### Calculated values of maximum atomic spin moments across crystals of space group Pmmn

We compute the maximum atomic spin moments of 9 crystals of space group Pmmn with r2SCAN, using VASP, and collect the results in the table below. A preceding relaxation with PBE+U provides the crystal structures used here. The mean atomic mass does not come from the calculations but follows directly from the formula.

<table>
<tr><th>crystal</th><th>max. spin moment of an atom (μB)</th><th>mean atomic mass (u)</th></tr>
<tr><td>MnHg2O3</td><td>4.39</td><td>84.02</td></tr>
<tr><td>KVCrO4</td><td>2.85</td><td>29.43</td></tr>
<tr><td>CaMgCr4O8</td><td>2.84</td><td>28.60</td></tr>
<tr><td>SrCr3O7</td><td>2.30</td><td>32.33</td></tr>
<tr><td>BaTi2Cr2O9</td><td>2.17</td><td>34.36</td></tr>
<tr><td>SrTi2Cr2O9</td><td>2.06</td><td>30.81</td></tr>
<tr><td>CaTi2Cr2O9</td><td>2.02</td><td>27.41</td></tr>
<tr><td>VAuF4</td><td>1.85</td><td>53.98</td></tr>
<tr><td>LaVNi2O7</td><td>1.78</td><td>38.11</td></tr>
</table>

The mean atomic mass and the maximum atomic spin moment show no clear relation in this table. The series CaTi2Cr2O9 2.02 μB, SrTi2Cr2O9 2.06 μB, BaTi2Cr2O9 2.17 μB differs in one element only, taken down a group, and shows a maximum atomic spin moment that rises throughout.